**Calculated band gaps for crystals of 5 elements**

For 9 crystals of 5 elements, the band gaps were calculated with RPBE using Quantum ESPRESSO 7.5, and the results are given below. All structures used here had been relaxed beforehand with PBE. The column for mean atomic mass was derived from the chemical formula, not calculated.

| crystal | mean atomic mass (u) | band gap (eV) |
|---|---|---|
| CoNiPd2Si2Ge2 (Pm) | 66.49 | 0.000 |
| CoNi2PdSi2Ge2 (Pm) | 60.52 | 0.000 |
| Hf2TaNbC2N2 (R3m) | 85.36 | 0.000 |
| V2CoNiSiGe (I2_12_12_1) | 53.37 | 0.000 |
| BaTiSnPbO6 (P4_2/mmc) | 60.71 | 2.763 |
| ZrHfTiGeO8 (P2) | 43.18 | 3.112 |
| BaCaLuAsO6 (F-43m) | 52.33 | 3.210 |
| BaCaLaAsO6 (F-43m) | 48.72 | 3.687 |
| ZrHfTiSiO8 (I-4m2) | 39.47 | 3.742 |

- Mean atomic mass and band gap tended to move in opposite directions: where the mean atomic mass was higher, the band gap was mostly smaller.
- BaTiSnPbO6 was an exception when compared with V2CoNiSiGe. Its mean atomic mass was higher, 60.71 u against 53.37 u, and yet its band gap was larger, 2.763 eV against 0.000 eV.
- The mean atomic mass of V2CoNiSiGe (53.37 u) was close to that of BaCaLuAsO6 (52.33 u). Their band gap, however, was clearly different, at 0.000 eV and 3.210 eV.